Results for crystals that contain strontium: mean nearest-neighbour distance, formation energy, shear modulus and bulk modulus

Calculations with PET-OMAD-S in UPET gave the mean nearest-neighbour distance, formation energy, shear modulus and bulk modulus of 14 crystals that contain strontium. These values are collected in the table.

| crystal | mean nearest-neighbour distance (Å) | formation energy (eV/atom) | shear modulus (GPa) | bulk modulus (GPa) |
|---|---|---|---|---|
| Sr3Ca4La (Im-3m) | 3.825 | 0.094 | 13 | 16.3 |
| Sr3Ga3Si2GeH3 (R3) | 2.104 | -0.492 | 37 | 51.0 |
| Sr4H4BrCl3 (I4mm) | 2.660 | -1.597 | 24 | 40.5 |
| SrTiSi2 (Pmc2_1) | 2.614 | -0.373 | 49 | 60.7 |
| K2Ba3Sr2Ca (R3m) | 4.117 | 0.107 | 4 | 8.0 |
| SrHg2As2 (P-3m1) | 2.790 | -0.450 | 18 | 49.3 |
| SrSi (Cmcm) | 2.842 | -0.518 | 28 | 42.9 |
| SrZnPdSi2 (I-4m2) | 2.606 | -0.598 | 51 | 88.6 |
| SrAl2As2 (P6_3/mmc) | 2.645 | -0.656 | 40 | 56.4 |
| SrSi2 (R-3m) | 2.695 | -0.367 | 39 | 55.7 |
| SrSi2 (P4_132) | 2.661 | -0.420 | 31 | 58.2 |
| SrCaMg4Sb4 (C2/m) | 2.925 | -0.750 | 26 | 40.6 |
| SrCa7 (P-6m2) | 3.876 | 0.013 | 8 | 16.9 |
| SrZnCuGe2 (I-4m2) | 2.656 | -0.420 | 35 | 68.7 |

In shear modulus, SrZnPdSi2 leads the table with 51 GPa. K2Ba3Sr2Ca comes last with 4 GPa. Crystals with a higher shear modulus mostly have a higher bulk modulus as well. SrAl2As2 is an exception. Its shear modulus is higher than that of SrZnCuGe2, 40 GPa against 35 GPa. Yet its bulk modulus is lower, 56.4 GPa against 68.7 GPa.

These calculations do not tell whether each crystal can be made. Some of them are only hypothetical.